**Reading a table of mean nearest-neighbour distance and work function for films that contain aluminium**

Here we look at 10 films that contain aluminium. For each one, the mean nearest-neighbour distance and work function were computed with PBE, using GPAW 26.7.0, and the results are collected in the table.

\begin{tabular}{lrrrr}
\hline
crystal & crystal structure & film & mean nearest-neighbour distance (Å) & work function (eV) \\
\hline
Al2NiPt(100) & Pmn2\_1 & 8.3 Å & 2.50 & 4.743 \\
AlFeCo2(110) & P4/mmm & 4.0 Å & 2.40 & 4.732 \\
AlCuPt(010) & Ima2 & 9.8 Å & 2.43 & 4.597 \\
Al3Co2Ag2(010) & Cm & 4.3 Å & 2.44 & 4.172 \\
TaAl12(001) & – & 8 Å, Al at the surface & 2.72 & 4.165 \\
ZnAl4Ga4Pt(010) & – & 12 Å, Al at the surface & 2.54 & 3.925 \\
TaAl8In4(001) & – & 8 Å, In at the surface & 2.78 & 3.858 \\
TiAlCu(11-20) & P3m1 & 5.6 Å & 2.58 & 3.727 \\
Li9Al4(110) & P-1 & 8.7 Å & 2.69 & 3.533 \\
Li2AlPd(110) & F-43m & 4.3 Å & 2.55 & 3.476 \\
\hline
\end{tabular}

As a rough rule, crystals with a larger mean nearest-neighbour distance tend to have a smaller work function. TaAl12(001) and Li2AlPd(110) run against this tendency. TaAl12(001) has the larger mean nearest-neighbour distance of the two (2.72 Å and 2.55 Å), while its work function is larger (4.165 eV and 3.476 eV). Scanning the mean nearest-neighbour distance column, you will find the largest value for TaAl8In4(001), at 2.78 Å, and the smallest for AlFeCo2(110), at 2.40 Å.